We calculated the mean nearest-neighbour distances of 17 crystals of space group R3m with AM05 in SIESTA. The table gives the values. No calculation was needed for the mean atomic mass, which followed from the formula.

```
crystal     mean nearest-neighbour distance (Å)  mean atomic mass (u)
SrHfO3                                     2.20                 62.82
Cd2TeS                                     2.59                 96.12
Ga2SbAs                                    2.54                 84.03
SrTiO3                                     2.07                 36.70
HfCoSi2Ge2                                 2.38                 73.14
Sb3As                                      2.85                110.05
ZnCdO2                                     2.02                 52.45
BiSb                                       3.02                165.37
ZnCdSeS                                    2.43                 72.21
ZnHgS2                                     2.38                 82.52
GeSn5C4                                    2.25                 71.42
SbAs                                       2.75                 98.34
NaTiBrN                                    2.37                 41.19
SrZrO3                                     2.18                 45.37
Hg2TeS                                     2.63                140.21
NiPO3                                      1.74                 27.53
HfSi6Ge3C4                                 2.07                 43.78
```

The mean atomic mass and the mean nearest-neighbour distance mostly rose together: crystals with a higher mean atomic mass generally showed a larger mean nearest-neighbour distance. Comparing ZnCdO2 with NaTiBrN went against the tendency: the mean atomic mass of ZnCdO2 was higher (52.45 u against 41.19 u), yet its mean nearest-neighbour distance was smaller (2.02 Å against 2.37 Å).

BiSb gave the largest mean nearest-neighbour distance of all the crystals listed (3.02 Å), and NiPO3 gave the smallest mean nearest-neighbour distance (1.74 Å). Along the series SrTiO3 2.07 Å, SrZrO3 2.18 Å, SrHfO3 2.20 Å, in which one element moved down its group while the rest stayed the same, every step raised the mean nearest-neighbour distance.